## Computed densities for crystals of space group Cmmm

For 7 crystals of space group Cmmm, we calculated the densities with PBE, using SIESTA, and the results are collected in the table below. The mean atomic mass in the table is not a calculated result, but follows directly from the chemical formula.

```json
[
  {"crystal": "HfSn3O8", "mean atomic mass (u)": 55.22, "density (g/cm³)": 7.059},
  {"crystal": "AuPt", "mean atomic mass (u)": 196.03, "density (g/cm³)": 19.199},
  {"crystal": "Nb2CN", "mean atomic mass (u)": 52.96, "density (g/cm³)": 7.900},
  {"crystal": "HfSiO4", "mean atomic mass (u)": 45.10, "density (g/cm³)": 7.178},
  {"crystal": "ReW", "mean atomic mass (u)": 185.03, "density (g/cm³)": 19.615},
  {"crystal": "TaAl2", "mean atomic mass (u)": 78.30, "density (g/cm³)": 8.024},
  {"crystal": "W3MoO12", "mean atomic mass (u)": 52.47, "density (g/cm³)": 6.220}
]
```

Among these crystals, ReW has the highest density at 19.615 g/cm³, while W3MoO12 has the lowest at 6.220 g/cm³. Crystals with a higher density tend to have a higher mean atomic mass as well.

The trend does not hold for Nb2CN and HfSn3O8. Although the density of Nb2CN, 7.900 g/cm³, is higher than that of HfSn3O8, 7.059 g/cm³, its mean atomic mass is lower, at 52.96 u against 55.22 u. Although the atoms of HfSn3O8 are heavier, it is the less dense of the two, because they take up more room, with a volume per atom of 12.99 Å³ against 11.13 Å³ for Nb2CN.